Using VASP with LAK, the bulk moduli were calculated for 8 crystals that contain hafnium. The table below shows what came out. The mean atomic mass is given for reference. It follows from the formula and is not something the calculations produce.

| crystal | structure | bulk modulus (GPa) | mean atomic mass (u) |
|---|---|---|---|
| HfPtSi | half-Heusler | 168.33 | 133.89 |
| SrHfSe3 | cubic perovskite | 67.08 | 100.60 |
| HfN | rock salt | 276.70 | 96.25 |
| HfC | rock salt | 249.91 | 95.25 |
| HfPbO3 | cubic perovskite | 177.02 | 86.74 |
| HfO2 | fluorite | 266.95 | 70.16 |
| SrHfO3 | cubic perovskite | 176.77 | 62.82 |
| HfSiC2 | P-4m2 | 171.95 | 57.65 |

If we compare the mean atomic mass with the bulk modulus, no clear pattern appears. Knowing one of them here does not tell us much about the other.